# Table of volume per atom and density of states near the Fermi level for crystals that contain tin

This table holds 12 crystals that contain tin. For each one it gives the volume per atom and density of states near the Fermi level, as calculated with PBEsol in SIESTA.

| crystal | structure | volume per atom (Å³) | DOS within 0.2 eV of the Fermi level (states/eV per atom) |
|---|---|---|---|
| SnS | P4_2/mmc | 26.3 | 0.51 |
| RhSn | NiAs type | 19.1 | 0.38 |
| SnPb4Se5 | I-4m2 | 31.2 | 0.24 |
| Li4CdAu2Sn | R3m | 16.7 | 0.24 |
| Ni3Ag3Sn2 | Pm | 16.8 | 0.49 |
| NiSn | NiAs type | 17.0 | 0.52 |
| SiGe3Sn2 | P3m1 | 26.6 | 0.05 |
| Y3Mg2Sn | P-3m1 | 25.8 | 0.74 |
| NiPdSn8 | C222 | 23.3 | 0.35 |
| Pt3Sn | Cu3Au type | 16.2 | 0.30 |
| Ag3Pt3SnSb | Pmm2 | 17.4 | 0.42 |
| Ni3Ag2PdSn2 | Pm | 14.8 | 0.57 |

The volume per atom is largest for SnPb4Se5 (31.2 Å³) and smallest for Ni3Ag2PdSn2 (14.8 Å³). The volume per atom does not follow the density of states near the Fermi level in any clear way here. Group the crystals that contain silver. There are 3 of them, with a mean volume per atom of 16.3 Å³. The others average 22.5 Å³.